### Calculated change in volume per atom and distance to the site's neighbours for point defects in crystals that contain silicon

The table below covers 8 point defects in crystals that contain silicon. The change in volume per atom and distance to the site's neighbours in it were calculated with r2SCAN, using the unnamed plane-wave code.

| crystal | crystal structure | defect | change in volume (%) | mean distance to neighbours (Å) |
|---|---|---|---|---|
| BeSiN2 | Pna2_1 | Ge-doped, cell of 32 atoms | 1.251 | 1.84 |
| SiO2 | C2 | Sb-doped, cell of 24 atoms | −0.118 | 1.97 |
| SiC | P6_3mc | 12.5% B | 2.632 | 2.01 |
| TiSiC2 | Cm | 10% Sb | 2.074 | 2.11 |
| SiB3 | Imma | Sn-doped, cell of 32 atoms | 2.549 | 2.18 |
| Cu2SiS3 | Cc | 12.5% V | 0.528 | 2.26 |
| Ni3PtSi2Ge2 | Amm2 | 12.5% Sb | 2.019 | 2.52 |
| PtSi | Pnma | 6.25% Sn | 2.038 | 2.75 |

If you try to match change in volume per atom against distance to the site's neighbours, nothing systematic comes out here. For TiSiC2 with 10% Sb and PtSi with 6.25% Sn the change in volume per atom hardly differs (2.074 % and 2.038 %), while the distance to the site's neighbours clearly does (2.11 Å and 2.75 Å). For change in volume per atom, the two ends are SiC with 12.5% B at 2.632 % and Sb-doped SiO2 at −0.118 %.